Computed volume per atom, Fermi velocity and formation energy for crystals of space group P4/mmm

The table below lists the volume per atom, Fermi velocity and formation energy of 9 crystals of space group P4/mmm, calculated at the PBEsol level with GPAW. The column of mean atomic masses is derived from the formulas and is not a result of the calculations.

```
crystal  volume per atom (Å³)  mean atomic mass (u)  mean Fermi velocity (×10⁵ m/s)  formation energy (eV/atom)
CdPbTe2                  30.0                 143.7                             5.5                     −0.2712
ScBN2                     9.1                  20.9                             4.7                     −0.0576
Zn2FeW                   13.5                  92.6                             4.7                      0.1689
TiVB2                    10.4                  30.1                             5.8                     −0.3814
Ir2SiGe                  13.9                 121.3                             5.9                     −0.2718
HgPbBi2                  28.5                 206.4                             9.8                      0.0403
HfMoC2                   11.1                  74.6                             6.6                     −0.4314
NbGaNi2                  12.8                  70.0                             4.5                     −0.3445
Sc2ZnSn                  19.8                  68.5                             3.1                     −0.5050
```

Across the table, the volume per atom generally follows the mean atomic mass: where the mean atomic mass is higher, the volume per atom is usually larger too. This trend does not hold for every pair, however. Of Zn2FeW and Sc2ZnSn, Zn2FeW has the higher mean atomic mass (92.6 u against 68.5 u), yet its volume per atom (13.5 Å³) is smaller than that of Sc2ZnSn (19.8 Å³). The volume per atom ranges from 9.1 Å³ for ScBN2 to 30.0 Å³ for CdPbTe2.